**Calculated mean nearest-neighbour distance and density of crystals that contain vanadium**

Calculated values of the mean nearest-neighbour distance and density follow for 7 crystals that contain vanadium. The method is GFN1-xTB, and the program is tblite. Mean atomic masses are obtained from the formulas, independently of any calculation.

| crystal | structure | mean atomic mass (u) | mean nearest-neighbour distance (Å) | density (g/cm³) |
|---|---|---|---|---|
| Ti3VC4 | I4/mmm | 30 | 2.09 | 5.421 |
| Ti3V2CN4 | R3m | 31 | 2.02 | 6.086 |
| TiV2MoN4 | P-3m1 | 38 | 2.04 | 6.956 |
| VW3Se2S6 | Imm2 | 79 | 2.40 | 7.801 |
| Ti6VC2N5 | R3m | 31 | 2.05 | 5.672 |
| V3WC4 | Pm-3m | 48 | 2.07 | 9.020 |
| V3WN4 | P-3m1 | 49 | 2.02 | 9.660 |

The highest density belongs to V3WN4 (9.660 g/cm³), the lowest density to Ti3VC4 (5.421 g/cm³). Crystals with a higher mean atomic mass mostly have a higher density as well. Compare VW3Se2S6 with V3WC4: the mean atomic mass is 79 u and 48 u, so VW3Se2S6 has the higher mean atomic mass. The density of VW3Se2S6 (7.801 g/cm³) is nevertheless lower than that of V3WC4 (9.020 g/cm³). VW3Se2S6 has heavier atoms than V3WC4 and is nevertheless less dense. Its atoms take up more room, 16.901 Å³ per atom compared with 8.853 Å³, and since density is mean atomic mass over volume per atom, this is what makes VW3Se2S6 the less dense crystal. Averaged over the 4 crystals that contain titanium, the density is 6.034 g/cm³. Averaged over the others, it is 8.827 g/cm³.

The calculations leave open whether each of these crystals can be made. Some have so far only been described on paper.